# Crystals that contain oxygen compared by band gaps

Here are 12 crystals that contain oxygen with their band gaps. The values come from r2SCAN calculations run in GPAW 26.7.0. The structures themselves come from an earlier relaxation with LDA, not with the method used here. The values for mean atomic mass follow from the formula alone and weren't calculated.

```
crystal	structure	band gap (eV)	mean atomic mass (u)
AlGa2InO6	R3	3.62	37.72
BaSrHf2O6	Amm2	4.31	67.79
Ba2HfTiO6	P4mm	3.01	59.70
Li8TiO6	P6_3cm	4.72	13.29
NaLiTa2O6	R3	3.94	48.78
NaNbO3	cubic perovskite	2.15	32.78
TiOF2	P4/mmm	2.64	25.47
SrZrO3	cubic perovskite	3.99	45.37
MgZrO3	Amm2	2.60	32.71
MgSiO3	R-3	7.36	20.08
SrHf2PbO6	Amm2	4.17	74.78
HfO2	P2_1/c	4.63	70.16
```

The mean atomic mass and the band gap don't appear to be related in any obvious way here.